### Crystals that contain titanium: volume per atom and band gap

Using MS0 in VASP, volume per atom and band gap were calculated for 11 crystals that contain titanium, and the table gives the results.

```json
[
  {"crystal": "Hf3TiSe8", "structure": "P1", "volume per atom (Å³)": 22.770, "band gap (eV)": 0.6},
  {"crystal": "HfTi3Se8", "structure": "P1", "volume per atom (Å³)": 21.662, "band gap (eV)": 0.4},
  {"crystal": "ZrTiGe", "structure": "P4/nmm", "volume per atom (Å³)": 18.268, "band gap (eV)": 0.0},
  {"crystal": "HfTiGe", "structure": "P4/nmm", "volume per atom (Å³)": 17.856, "band gap (eV)": 0.0},
  {"crystal": "TiIrAs", "structure": "half-Heusler", "volume per atom (Å³)": 16.951, "band gap (eV)": 0.8},
  {"crystal": "Ti2N2O", "structure": "Cmc2_1", "volume per atom (Å³)": 16.480, "band gap (eV)": 2.5},
  {"crystal": "HfTiN2O", "structure": "I4mm", "volume per atom (Å³)": 15.623, "band gap (eV)": 1.5},
  {"crystal": "TiSnO4", "structure": "I-4m2", "volume per atom (Å³)": 12.743, "band gap (eV)": 2.9},
  {"crystal": "TiO2", "structure": "I4_1/amd", "volume per atom (Å³)": 11.547, "band gap (eV)": 2.6},
  {"crystal": "TiGeO4", "structure": "I-4m2", "volume per atom (Å³)": 11.061, "band gap (eV)": 3.0},
  {"crystal": "TiSiO4", "structure": "I-4m2", "volume per atom (Å³)": 10.115, "band gap (eV)": 2.6}
]
```

The volume per atom is largest for Hf3TiSe8 (22.770 Å³) and smallest for TiSiO4 (10.115 Å³). A tendency is clear: where the volume per atom is larger, the band gap is mostly smaller. Against the trend, the band gap of Hf3TiSe8 (0.6 eV) is larger than that of HfTiGe (0.0 eV), even though the volume per atom of Hf3TiSe8 is larger, 22.770 Å³ against 17.856 Å³. The 6 crystals that contain oxygen have a mean volume per atom of 12.928 Å³, the others one of 19.501 Å³. In the series TiSiO4 10.115 Å³, TiGeO4 11.061 Å³, TiSnO4 12.743 Å³, one element is replaced by the next one down its group each time, and the volume per atom increases at each step.